Listed below are the density of states near the Fermi level and net spin moment per atom of 20 crystals of space group P-6m2, as calculated using PBEsol and the VASP 6.6.1 code.

| crystal | DOS within 0.2 eV of the Fermi level (states/eV per atom) | net moment per atom (μB) |
|---|---|---|
| MnZnTe2 | 0.359 | 1.22 |
| Sc7V | 1.840 | 0.21 |
| Mn3Pd | 1.352 | 0.37 |
| Co2AgAu | 1.248 | 0.90 |
| Co7Ir | 1.005 | 1.41 |
| Ni3Pd | 2.033 | 0.56 |
| InNi4 | 1.500 | 0.37 |
| Sc2CoSiAs4 | 0.942 | 0.16 |
| Ti3Fe3Sn2 | 1.135 | 0.58 |
| CoRu7 | 0.869 | 0.12 |
| NiAg9 | 0.428 | 0.02 |
| CrNi3 | 1.509 | 0.18 |
| GaFe6Sn | 0.546 | 1.60 |
| GaRu6Sn | 1.465 | 0.19 |
| Al3Co | 0.611 | 0.08 |
| DyFePt4 | 1.692 | 1.24 |
| V2TeSe | 0.721 | 1.01 |
| InCo3NiCu3 | 1.015 | 0.61 |
| Cr2SbTe | 0.627 | 1.48 |
| Mn6GePb | 1.050 | 1.23 |

Within this set, the density of states near the Fermi level does not vary in any consistent way with the net spin moment per atom.